## Table: ionisation energy and minimum direct gap of films with (11-20) faces

We calculated ionisation energy and minimum direct gap for 10 films with (11-20) faces. The method was PBEsol+D3 and the program was GPAW. The results are collected in the table below. A different method, r2SCAN, was used to relax the structures first.

| crystal | crystal structure | film | ionisation energy (eV) | minimum direct gap (eV) |
|---|---|---|---|---|
| MgCd2Te2Se(11-20) | P3m1 | 8.9 Å | 5.57 | 1.7 |
| MgBeHgS3(11-20) | P3m1 | 7.7 Å | 5.85 | 1.9 |
| Al2GaAs3(11-20) | P3m1 | 6.0 Å | 5.23 | 0.5 |
| Al2GaN3(11-20) | P-3m1 | 5.8 Å | 4.69 | 0.3 |
| GaAgO2(11-20) | R-3m | 9.0 Å | 5.26 | 0.7 |
| Al2InBP4(11-20) | P3m1 | 7.5 Å | 5.30 | 1.4 |
| InAlSb2(11-20) | R3m | 9.0 Å | 4.67 | 1.1 |
| NaInSe2(11-20) | R-3m | 9.9 Å | 4.95 | 1.0 |
| MgSe(11-20) | wurtzite | 8.4 Å | 6.29 | 2.9 |
| ZnHgTeSe(11-20) | R3m | 4.3 Å | 5.42 | 2.0 |

- Of all the crystals here, MgSe(11-20) has the highest ionisation energy, with 6.29 eV. The lowest ionisation energy is found for InAlSb2(11-20), with 4.67 eV.
- Most crystals with a larger minimum direct gap also have a higher ionisation energy. This is a tendency, not a strict rule.
- The tendency does not hold everywhere. Take InAlSb2(11-20) and Al2GaAs3(11-20). The minimum direct gap of InAlSb2(11-20) is 1.1 eV and that of Al2GaAs3(11-20) is 0.5 eV, so InAlSb2(11-20) has the larger minimum direct gap. Even so, the ionisation energy of InAlSb2(11-20) is lower than that of Al2GaAs3(11-20), 4.67 eV compared with 5.23 eV.
- For the ionisation energy, a mean of 5.90 eV holds for the 3 crystals that contain magnesium, and a mean of 5.07 eV for the others.